### Poisson's ratio and lattice parameter a of crystals of space group Pmc2_1: calculated values

For 10 crystals of space group Pmc2_1, the Poisson's ratio and lattice parameter a were calculated with PET-MAD-S 1.6, using UPET, and are listed below.

| crystal | Poisson's ratio | a (Å) |
|---|---|---|
| Cs2Pb2I3Br3 | 0.3210 | 4.715 |
| SrLi2CdSb2 | 0.2226 | 4.663 |
| Th2SiGe | 0.2863 | 4.129 |
| MgZnSe2 | 0.3212 | 4.099 |
| In2PN | 0.3110 | 3.833 |
| SrCaH4 | 0.1971 | 3.732 |
| Ga2PN | 0.2561 | 3.496 |
| ZrHfB2 | 0.1656 | 3.202 |
| HfTiB2 | 0.1404 | 3.131 |
| HfVB2 | 0.1535 | 3.099 |

The Poisson's ratio is highest for MgZnSe2, at 0.3212, and lowest for HfTiB2, at 0.1404. In most cases, a larger lattice parameter a goes with a higher Poisson's ratio. Compared with In2PN, SrLi2CdSb2 has a larger lattice parameter a (4.663 Å against 3.833 Å) but a Poisson's ratio that is lower (0.2226 against 0.3110). This pair runs against the tendency. Averaged over the 3 crystals that contain hafnium, the Poisson's ratio is 0.1532. For the remaining crystals it is 0.2736. A similar lattice parameter a does not imply a similar Poisson's ratio: Cs2Pb2I3Br3 has 4.715 Å and 0.3210, SrLi2CdSb2 has 4.663 Å and 0.2226.